**Computed Young's modulus, formation energy and longitudinal speed of sound of selected crystals of space group Pm-3m that contain selenium**

Calculations were carried out with VASP at the PBE level for 13 crystals of space group Pm-3m that contain selenium. The Young's modulus, formation energy and longitudinal speed of sound obtained are listed below.

| crystal | Young's modulus (GPa) | formation energy (eV/atom) | longitudinal speed of sound (km/s) |
|---|---|---|---|
| Cd4SeS3 | 84 | -0.48 | 4.327 |
| Sr4Se3S | 70 | -2.08 | 4.371 |
| Li8SeS3 | 74 | -1.33 | 6.363 |
| Cd3PbSe4 | 67 | -0.47 | 3.562 |
| CdPb3Se4 | 65 | -0.51 | 3.285 |
| Mg3ZnSe4 | 98 | -1.02 | 5.024 |
| K8Se3S | 22 | -1.09 | 3.625 |
| K8Te3Se | 18 | -1.04 | 3.102 |
| Ba3PbSe4 | 53 | -1.69 | 3.449 |
| Rb8Se3S | 18 | -1.05 | 2.772 |
| GePb3Se4 | 72 | -0.43 | 3.440 |
| Mg4Se3S | 107 | -1.27 | 5.693 |
| BaPb3Se4 | 59 | -0.93 | 3.241 |

The longitudinal speed of sound ranges from 2.772 km/s for Rb8Se3S to 6.363 km/s for Li8SeS3. A tendency is observed for the Young's modulus to be higher where the longitudinal speed of sound is higher.

Not every pair fits. For K8Se3S the longitudinal speed of sound is 3.625 km/s and the Young's modulus is 22 GPa. For CdPb3Se4 they are 3.285 km/s and 65 GPa. The Young's modulus of K8Se3S is lower, although its longitudinal speed of sound is higher. The mean longitudinal speed of sound is 3.395 km/s for the 5 crystals that contain lead and 4.410 km/s for those that do not.